### Computed maximum atomic spin moment, maximum gap near the Fermi level and defect formation energy for point defects in crystals that contain oxygen

Below are 13 point defects in crystals that contain oxygen. Their maximum atomic spin moment, maximum gap near the Fermi level and defect formation energy were calculated with LDA. The program was Quantum ESPRESSO.

| crystal | crystal structure | defect | max. spin moment of an atom (μB) | max. gap near the Fermi level (eV) | defect formation energy (eV) |
|---|---|---|---|---|---|
| SiO2 | P4_12_12 | F interstitial, cell of 25 atoms | 0.21 | 5.3 | 0.246 |
| MgO2 | Pa-3 | Li interstitial, cell of 25 atoms | 0.12 | 2.2 | 1.536 |
| AgTcO4 | I4_1/a | Ag vacancy, cell of 23 atoms | 0.19 | 1.5 | 1.543 |
| Al2O3 | R-3 | Al vacancy (site 2 of 3), cell of 39 atoms | 0.26 | 5.9 | 5.083 |
| Mg2ZnO3 | P-3m1 | Mg vacancy (site 1 of 2), cell of 47 atoms | 0.00 | 2.8 | 8.004 |
| Mg2AlGa3O8 | Imm2 | Ga vacancy (6-fold site), cell of 27 atoms | 0.37 | 3.1 | 9.841 |
| Ga2O3 | R-3c | Ga vacancy, cell of 39 atoms | 0.34 | 2.9 | 9.899 |
| Mg2TiGeO6 | R3 | Ge vacancy, cell of 39 atoms | 0.46 | 2.9 | 11.512 |
| AlGaO3 | C2/m | Al vacancy, cell of 29 atoms | 0.40 | 3.3 | 13.102 |
| LaYO3 | P3m1 | La vacancy, cell of 29 atoms | 0.27 | 4.1 | 13.184 |
| BaSrTi2O6 | Cm | Ti vacancy (site 1 of 2), cell of 29 atoms | 0.63 | 1.7 | 15.653 |
| La2Si3O9 | P6_3/m | La vacancy, cell of 27 atoms | 0.34 | 4.4 | 15.778 |
| Si3GeO8 | C2 | Si vacancy (site 2 of 2), cell of 23 atoms | 0.72 | 2.6 | 16.438 |

- Crystals with a larger maximum atomic spin moment mostly have a higher defect formation energy as well.
- Compare the Ge vacancy in Mg2TiGeO6 with the La vacancy in La2Si3O9. The Ge vacancy in Mg2TiGeO6 has a maximum atomic spin moment of 0.46 μB, the La vacancy in La2Si3O9 one of 0.34 μB. Still, the Ge vacancy in Mg2TiGeO6 has a lower defect formation energy, with 11.512 eV against 15.778 eV.
- No crystal in the table has a maximum atomic spin moment above that of the Si vacancy in Si3GeO8, which is 0.72 μB. No crystal has one below that of the Mg vacancy in Mg2ZnO3, which is 0.00 μB.

The defect energies assume neutral defects. They also assume that atoms go to or come from the pure elements.